Listed here are 13 crystals that contain oxygen with their band gap and density, all calculated at the PBE level using VASP.

| crystal | structure | band gap (eV) | density (g/cm³) |
|---|---|---|---|
| SrAu2O4 | I4_1/a | 1.522 | 8.888 |
| ZrHf2GeO8 | P-42m | 3.894 | 8.247 |
| TaAlO4 | P-4m2 | 2.985 | 7.452 |
| ZrHf2TaO8 | C222 | 0.000 | 7.446 |
| BiAsO4 | Cmmm | 0.000 | 7.247 |
| La2AlFeO6 | Fm-3m | 0.000 | 6.826 |
| SrZrTiPbO6 | F-43m | 2.456 | 6.550 |
| KTaSO2 | P4/mmm | 0.809 | 5.814 |
| ZrGeO4 | P2_12_12 | 2.870 | 5.664 |
| Y2O3 | P2_1/m | 2.861 | 5.388 |
| Al2SnO5 | P-1 | 2.240 | 4.781 |
| Y2VGaO7 | Cm | 2.802 | 4.184 |
| KLiSO | P3m1 | 0.704 | 1.841 |

Knowing the band gap of a crystal here says little about its density. The density ranges from 1.841 g/cm³ for KLiSO to 8.888 g/cm³ for SrAu2O4.

Whether each of these crystals can actually be made is not something these calculations show. Some exist only on paper.